Calculations with MACE at the MACE-MPA-0 level furnish the bulk modulus and Young's modulus of the 13 crystals that contain ruthenium collected in the following table.

| crystal | structure | bulk modulus (GPa) | Young's modulus (GPa) |
|---|---|---|---|
| IrRu | P4/mmm | 391.5 | 616.45 |
| TiRuMo2N4 | P3m1 | 310.2 | 383.14 |
| IrRuO4 | P2_1/c | 270.4 | 310.52 |
| TaCo2Ru | P4/mmm | 251.0 | 290.38 |
| AlRhRu | P3m1 | 231.9 | 267.28 |
| TaRuWMo | F-43m | 293.7 | 256.14 |
| Ti2Ta2AlRu5 | Amm2 | 245.1 | 250.57 |
| Sr2TiRuO6 | Fm-3m | 161.0 | 180.38 |
| Ba3Ru2SnO9 | P-3m1 | 137.3 | 166.84 |
| PdRuGe2 | P2_1 | 124.0 | 140.74 |
| Mn3RuO8 | Pm | 88.7 | 113.61 |
| CoNiRuGe6 | P3m1 | 121.3 | 85.44 |
| RuPbO4 | P-42_1m | 118.5 | 83.79 |

The bulk modulus ranges from 88.7 GPa for Mn3RuO8 to 391.5 GPa for IrRu. Taken as a whole, the table shows the bulk modulus increasing with the Young's modulus, albeit not in every case. The tendency does not hold for TaCo2Ru and TaRuWMo. Although the Young's modulus of TaCo2Ru is higher (290.38 GPa as against 256.14 GPa), its bulk modulus of 251.0 GPa is lower than the 293.7 GPa of TaRuWMo.